We start from a table of 15 films that contain tantalum. For each one it gives the work function and density of states near the Fermi level, as calculated with PBE in CP2K. The atomic positions and cell shapes come from an earlier relaxation with PBEsol.

| crystal | crystal structure | film | work function (eV) | DOS within 0.2 eV of the Fermi level (states/eV per atom) |
|---|---|---|---|---|
| TaNb(010) | Cmmm | 13.9 Å | 4.8 | 1.3 |
| Ta5Nb(100) | P2/m | 11.4 Å | 4.0 | 1.1 |
| TaRe2(110) | I4/mmm | 6.7 Å | 4.8 | 0.9 |
| Sc2TaPd2Sb(110) | – | 9 Å, Ta at the surface | 3.8 | 0.8 |
| TaMo(110) | CsCl type | 18.1 Å | 4.7 | 0.8 |
| TaSiGe(0001) | P3_212 | 6.6 Å | 4.4 | 0.7 |
| TaNbSi4(0001) | – | 9 Å, Nb at the surface | 4.1 | 0.7 |
| TaGe2(0001) | P6_222 | 11.2 Å | 4.5 | 0.7 |
| TaAlOs2(110) | Heusler | 8.7 Å | 4.7 | 0.6 |
| TaN(11-20) | WC type | 7.3 Å | 4.5 | 0.5 |
| TaNb2N3(010) | Cm | 8.8 Å | 4.2 | 0.5 |
| TaNbC2(010) | C2/m | 7.9 Å | 3.9 | 0.5 |
| Ta2NbN3(10-10) | P-62m | 9.0 Å | 4.7 | 0.5 |
| HfTa2Nb2C5(010) | Cm | 4.5 Å | 3.3 | 0.3 |
| TaCrO4(010) | Cmmm | 9.8 Å | 5.4 | 0.1 |

The density of states near the Fermi level does not follow the work function in any clear way for these crystals. The density of states near the Fermi level ranges from 0.1 states/eV per atom for TaCrO4(010) up to 1.3 states/eV per atom for TaNb(010).